Volume per atom and density for a set of crystals of space group Pa-3 that contain arsenic

For 7 crystals of space group Pa-3 that contain arsenic, the table gives the volume per atom and density as calculated with MACE-MPA-0 in MACE 0.3.16. Unlike the other columns, the mean atomic mass is fixed by the chemical formula.

```
crystal  volume per atom (Å³)  density (g/cm³)  mean atomic mass (u)
PtAs2                  18.385           10.384                   115
PdAs2                  18.760            7.561                    85
NiAs2                  15.989            7.219                    70
AgAs2                  21.666            6.584                    86
NbAs2                  21.799            6.164                    81
InAs                   27.202            5.791                    95
AlAs                   21.817            3.878                    51
```

Crystals with a larger volume per atom mostly have a lower density. An exception: PtAs2, with a larger volume per atom than NiAs2 (18.385 Å³ against 15.989 Å³), has a density of 10.384 g/cm³, which is higher than the 7.219 g/cm³ of NiAs2.

PtAs2 takes more room per atom than NiAs2 and is nevertheless denser. Its atoms are heavier on average, 115 u compared with 70 u, and since density is mean atomic mass over volume per atom, this is what makes PtAs2 the denser crystal. With volume per atom values of 21.666 Å³ and 21.817 Å³, AgAs2 and AlAs are nearly alike in this respect, yet their density is 6.584 g/cm³ and 3.878 g/cm³, respectively.